### Calculated band gaps of crystals of space group I-42d

This section reports band gaps of 7 crystals of space group I-42d, computed with PBEsol in VASP 6.6.1. Structures were taken from a prior relaxation with PBE. Unlike the other columns, the mean atomic mass is obtained from the formula and not computed.

| crystal | band gap (eV) | mean atomic mass (u) |
|---|---|---|
| SnSe2 | 1.226 | 92.2 |
| Ga2BiSb | 0.000 | 117.5 |
| GeSe2 | 1.556 | 76.9 |
| GaCuS2 | 0.625 | 49.3 |
| AgInTe2 | 0.000 | 119.5 |
| SiSe2 | 2.362 | 62.0 |
| SiS2 | 3.183 | 30.7 |

In the series SiSe2 2.362 eV, GeSe2 1.556 eV, SnSe2 1.226 eV, where one element is replaced by the next heavier member of its group, the band gap falls monotonically. The mean atomic mass and the band gap broadly move in opposite directions: a higher mean atomic mass usually comes with a smaller band gap. GeSe2 and GaCuS2 do not follow this tendency. GeSe2 has the higher mean atomic mass (76.9 u against 49.3 u), but its band gap (1.556 eV) is larger than that of GaCuS2 (0.625 eV).